# Maximum shift of a host atom, defect formation energy and outward shift of the neighbours across a set of point defects in crystals that contain nickel

For 18 point defects in crystals that contain nickel, we calculated the maximum shift of a host atom, defect formation energy and outward shift of the neighbours with SevenNet-l3i5, running SevenNet. Here is what came out.

```
crystal      crystal structure                                                                 defect  max. shift of a host atom (Å)  defect formation energy (eV)  mean outward shift of neighbours (Å)
CoNi2Si6                  Immm                                    Co-on-Ni antisite, cell of 36 atoms                           0.03                         -0.53                                   0.0
Ni5Pt2IrSi8                 Pm                      Pt-on-Ni antisite (site 2 of 5), cell of 32 atoms                           0.21                         -0.40                                   0.1
CoNi3Pd4                  R-3m                                    Pd-on-Co antisite, cell of 32 atoms                           0.08                         -0.35                                   0.1
MnFeNi6                  Fm-3m                                    Fe-on-Mn antisite, cell of 32 atoms                           0.01                          0.06                                   0.0
Co3NiSi3Ge                  R3                                           Ge vacancy, cell of 31 atoms                           0.11                          0.60                                   0.0
Co2Ni3PtSi6                 Pm                      Co-on-Si antisite (site 2 of 6), cell of 24 atoms                           0.25                          0.65                                   0.0
NiS                        R3m                                     Ni-on-S antisite, cell of 30 atoms                           0.52                          0.67                                  -0.1
CoNiPdSi6                 P3m1                                    Pd-on-Ni antisite, cell of 36 atoms                           0.28                          0.67                                   0.1
ZnNi                    P4/mmm                                    Zn-on-Ni antisite, cell of 32 atoms                           0.06                          0.86                                   0.0
AlNiCu2                  F-43m                   Cu vacancy (next to 4 Cu and 4 Ni), cell of 31 atoms                           0.14                          0.90                                  -0.1
FeNi4Pd2Pt                P4mm             Ni vacancy (next to 4 Ni, 4 Pd and 4 Pt), cell of 31 atoms                           0.04                          1.02                                   0.0
NiCu2                   I4/mmm                                           Ni vacancy, cell of 26 atoms                           0.04                          1.08                                   0.0
Ni2Si             antifluorite                                           Ni vacancy, cell of 23 atoms                           0.03                          1.10                                   0.0
ScNiSb            half-Heusler                                           Ni vacancy, cell of 23 atoms                           0.08                          1.19                                   0.0
SrNi2As2                I4/mmm  As vacancy, +1.2% biaxial strain in the (001) plane, cell of 24 atoms                           0.58                          1.48                                   0.6
Co2NiSi6                 P-3m1             Si vacancy (next to 3 Co, 1 Ni and 6 Si), cell of 35 atoms                           0.04                          1.68                                   0.0
Hf3Ni2Si3                 Cmcm                            Hf vacancy (16-fold site), cell of 47 atoms                           0.10                          3.22                                   0.0
TiNi4Mo                  F-43m                                           Ti vacancy, cell of 23 atoms                           0.02                          3.39                                   0.0
```

As far as this table goes, the defect formation energy and the outward shift of the neighbours look unrelated. At the top end of the defect formation energy column is the Ti vacancy in TiNi4Mo (3.39 eV), and at the bottom end is the Co-on-Ni antisite in CoNi2Si6 (-0.53 eV). For these defects, which are neutral, the energies assume atoms are exchanged with the pure elements.